# Computed elastic constant C11 and bulk modulus of crystals of space group Fm-3m

We calculate the elastic constant C11 and bulk modulus of 9 crystals of space group Fm-3m with PET-MAD-S 1.6 in UPET 0.3.1 and collect the values in the table below.

| crystal | C11 (GPa) | bulk modulus (GPa) |
|---|---|---|
| Ba2MgWO6 | 214.8 | 128.40 |
| Ca3Al | 36.9 | 28.82 |
| Cs2WCl6 | 20.1 | 12.89 |
| Y6AlGaC2 | 182.7 | 87.09 |
| Rb2PtCl6 | 20.5 | 13.43 |
| Au7Sn | 131.3 | 112.76 |
| Ba2MgWSe6 | 96.9 | 58.21 |
| ZrZn3 | 123.4 | 90.27 |
| Li3Ge | 44.7 | 32.92 |

The bulk modulus ranges from 12.89 GPa for Cs2WCl6 to 128.40 GPa for Ba2MgWO6. The table shows a tendency for the elastic constant C11 to increase with the bulk modulus. Compare Au7Sn with Y6AlGaC2: Au7Sn has the higher bulk modulus (112.76 GPa versus 87.09 GPa) but the lower elastic constant C11 (131.3 GPa versus 182.7 GPa).